We take 8 films with (001) faces that contain germanium and compare their work function and mean nearest-neighbour distance, calculated with rev-vdW-DF2 using CP2K.

| crystal | crystal structure | film | work function (eV) | mean nearest-neighbour distance (Å) |
|---|---|---|---|---|
| RuGe(001) | P2_13 | 9.8 Å | 4.862 | 2.4834 |
| IrGe(001) | Pnma | 12.5 Å | 4.821 | 2.4906 |
| Cu4GeSb(001) | – | 12 Å, Ge at the surface | 4.460 | 2.5776 |
| TaNbWGe6(001) | – | 14 Å, W at the surface | 4.821 | 2.6067 |
| MoSiGe(001) | – | 8 Å, Ge at the surface | 4.765 | 2.6186 |
| Ta2NbGe6(001) | – | 14 Å, Ta at the surface | 4.704 | 2.6255 |
| TiTaNbGe6(001) | – | 14 Å, Ti at the surface | 4.462 | 2.6336 |
| HfTaNbGe6(001) | – | 14 Å, Hf at the surface | 4.136 | 2.6942 |

Work function and mean nearest-neighbour distance roughly move against each other: where the work function is larger, the mean nearest-neighbour distance is mostly smaller. MoSiGe(001) breaks this: its work function is larger than that of Cu4GeSb(001), 4.765 eV against 4.460 eV, yet its mean nearest-neighbour distance is larger, 2.6186 Å against 2.5776 Å. The work function spans from HfTaNbGe6(001), at 4.136 eV, to RuGe(001), at 4.862 eV.